Computed formation energy, lattice parameter a and density of states near the Fermi level of crystals of space group Cmmm that contain carbon

This table gives computed formation energy, lattice parameter a and density of states near the Fermi level for 7 crystals of space group Cmmm that contain carbon. The calculations used PBEsol as implemented in SIESTA 5.4.2. The mean atomic mass follows from the composition. It is not an output of the calculations.

| crystal | formation energy (eV/atom) | mean atomic mass (u) | a (Å) | DOS within 0.2 eV of the Fermi level (states/eV per atom) |
|---|---|---|---|---|
| Ta2Nb2CN3 | −1.22 | 75 | 6.250 | 0.372 |
| TiTa3C4 | −0.83 | 80 | 6.236 | 0.311 |
| Nb2Al2CN3 | −0.99 | 37 | 6.033 | 0.249 |
| Ti2Nb2CN3 | −1.56 | 42 | 6.120 | 0.391 |
| Nb2V2CN3 | −1.18 | 43 | 6.074 | 0.573 |
| Ta3NbC4 | −0.71 | 85 | 6.287 | 0.323 |
| ZrTa3C4 | −0.81 | 85 | 6.359 | 0.299 |

Among these crystals, the lattice parameter a is largest for ZrTa3C4 (6.359 Å). It is smallest for Nb2Al2CN3 (6.033 Å). In most cases, the crystals with a higher mean atomic mass also have a larger lattice parameter a. The trend does not hold for TiTa3C4 and Ta2Nb2CN3. TiTa3C4 has a mean atomic mass of 80 u, which is higher than the 75 u of Ta2Nb2CN3. Its lattice parameter a of 6.236 Å is still smaller than the 6.250 Å of Ta2Nb2CN3. For the 4 crystals that contain tantalum, the lattice parameter a averages 6.283 Å. For the others, it averages 6.076 Å.